The table lists the mean nearest-neighbour distance, maximum zone-centre phonon frequency without LO shift and density of states near the Fermi level of 16 crystals of space group P-6m2, calculated with PBEsol in the unnamed plane-wave code.

| crystal | mean nearest-neighbour distance (Å) | max. phonon at Γ, no LO shift (cm⁻¹) | DOS within 0.2 eV of the Fermi level (states/eV per atom) |
|---|---|---|---|
| AgPd2Sn | 2.680 | 207 | 0.36 |
| Ni2SeS | 2.390 | 242 | 0.63 |
| TiGa2Ag | 2.750 | 277 | 0.54 |
| Cu2PdSn | 2.476 | 282 | 0.46 |
| Al3Hg | 2.841 | 312 | 0.35 |
| Ni2AsP | 2.351 | 315 | 0.50 |
| Fe2SeS | 2.307 | 328 | 0.99 |
| V2SeS | 2.385 | 355 | 0.85 |
| TaNbB2 | 2.208 | 609 | 0.15 |
| Ta2NbN3 | 2.213 | 629 | 0.06 |
| Hf3MoN4 | 2.212 | 635 | 0.51 |
| ZrNb2RuN4 | 2.184 | 648 | 0.47 |
| TiNbAlC | 2.303 | 659 | 0.34 |
| V3MoN4 | 2.067 | 686 | 0.32 |
| TaRuWC | 2.275 | 693 | 0.54 |
| TiAlWC | 2.267 | 707 | 0.53 |

Where the maximum zone-centre phonon frequency without LO shift is higher, the mean nearest-neighbour distance is mostly smaller. Counter to this tendency, the mean nearest-neighbour distance of TiNbAlC (2.303 Å) is larger than that of TaNbB2 (2.208 Å), even though the maximum zone-centre phonon frequency without LO shift of TiNbAlC is higher (659 cm⁻¹ vs 609 cm⁻¹). The comparison of TiAlWC with ZrNb2RuN4 gives another counterexample. Although TiAlWC has the higher maximum zone-centre phonon frequency without LO shift of the two (707 cm⁻¹ against 648 cm⁻¹), its mean nearest-neighbour distance is larger than that of ZrNb2RuN4, at 2.267 Å against 2.184 Å. The largest mean nearest-neighbour distance belongs to Al3Hg (2.841 Å), the smallest to V3MoN4 (2.067 Å).